The following 16 crystals of space group C2/m were calculated with PBE in GPAW 26.7.0, and the table gives their Young's modulus, bulk modulus and minimum direct gap. Mean atomic masses follow from the formula of each crystal and are not results of the calculations.

| crystal | mean atomic mass (u) | Young's modulus (GPa) | bulk modulus (GPa) | minimum direct gap (eV) |
|---|---|---|---|---|
| TlBiSeS | 131.1 | 52.05 | 37.7 | 0.37 |
| CsRbLu2Se4 | 110.5 | 56.07 | 36.3 | 2.02 |
| Bi4PClO4 | 96.6 | 78.81 | 46.6 | 0.45 |
| Cs2BrCl | 95.3 | 14.46 | 11.3 | 4.44 |
| LiAg3Br4 | 81.3 | 24.43 | 34.1 | 1.25 |
| Cs2CuAgO2 | 78.2 | 13.27 | 18.2 | 1.30 |
| Ca4TeCI2 | 69.2 | 43.59 | 26.7 | 1.02 |
| Ca4SeCI2 | 63.1 | 54.01 | 33.3 | 0.98 |
| LiAg3Cl4 | 59.0 | 19.99 | 38.0 | 1.47 |
| Ca4CSI2 | 57.3 | 59.02 | 36.6 | 0.93 |
| Li2ScBiS4 | 49.5 | 63.37 | 43.4 | 1.82 |
| Na3Ag2Cl5 | 46.2 | 27.48 | 30.1 | 2.68 |
| K5Br2Cl3 | 46.2 | 21.87 | 15.6 | 4.57 |
| AlInCu2O4 | 41.6 | 139.79 | 140.9 | 1.04 |
| Na2ZnGeO4 | 31.0 | 157.44 | 109.2 | 1.88 |
| Si | 28.1 | 131.79 | 80.8 | 0.53 |

A higher bulk modulus mostly goes with a higher Young's modulus in this set. The tendency does not hold for LiAg3Cl4 compared with Ca4SeCI2. With a higher bulk modulus (38.0 GPa, against 33.3 GPa for Ca4SeCI2), LiAg3Cl4 has a lower Young's modulus, 19.99 GPa against 54.01 GPa. The mean Young's modulus is 21.29 GPa over the 4 crystals that contain silver and 72.69 GPa over all other entries.